### Computed substitution energy and distance to the site's neighbours of selected palladium-doped crystals

The table lists the substitution energy and distance to the site's neighbours of 13 palladium-doped crystals, calculated with r2SCAN in VASP.

| crystal | crystal structure | defect | substitution energy (eV) | mean distance to neighbours (Å) |
|---|---|---|---|---|
| Hf3N4 | I-43d | Pd-doped, cell of 28 atoms | 8.4 | 2.39 |
| ZnO | zinc blende | Pd-doped, cell of 32 atoms | 4.5 | 2.15 |
| InP | zinc blende | Pd-doped, cell of 32 atoms | 2.0 | 2.37 |
| RuO2 | P4_2/mnm | Pd-doped, cell of 24 atoms | 1.8 | 2.04 |
| Cu2ZnSnSe4 | I-4 | Pd-doped, cell of 32 atoms | 1.3 | 2.46 |
| PtAs2 | Pa-3 | Pd-doped, cell of 24 atoms | 0.7 | 2.51 |
| PtRu2 | R32 | Pd-doped, cell of 24 atoms | 0.5 | 2.74 |
| Zr2Rh | I4/mcm | Pd-doped, cell of 24 atoms | 0.3 | 2.83 |
| Au2P3 | C2/m | Pd-doped, cell of 30 atoms | 0.1 | 2.32 |
| Pt | fcc | Pd-doped, cell of 27 atoms | -0.1 | 2.78 |
| ZrAu2 | I4/mmm | Pd-doped, cell of 27 atoms | -0.7 | 2.90 |
| Al2Cu | I4/mcm | Pd-doped, cell of 24 atoms | -1.1 | 2.57 |
| Al5Ag | C2/m | Pd-doped, cell of 36 atoms | -1.7 | 2.80 |

The distance to the site's neighbours and the substitution energy tend to change in opposite directions: crystals with a larger distance to the site's neighbours mostly have a lower substitution energy. The trend is broken by Pd-doped Zr2Rh and Pd-doped Al2Cu. With 2.83 Å, Pd-doped Zr2Rh has a larger distance to the site's neighbours than Pd-doped Al2Cu with 2.57 Å, but the substitution energy of Pd-doped Zr2Rh (0.3 eV) is higher than that of Pd-doped Al2Cu (-1.1 eV). The substitution energy is highest for Pd-doped Hf3N4 (8.4 eV) and lowest for Pd-doped Al5Ag (-1.7 eV). Only neutral defects are considered, with energies given for exchange of atoms with the pure elements.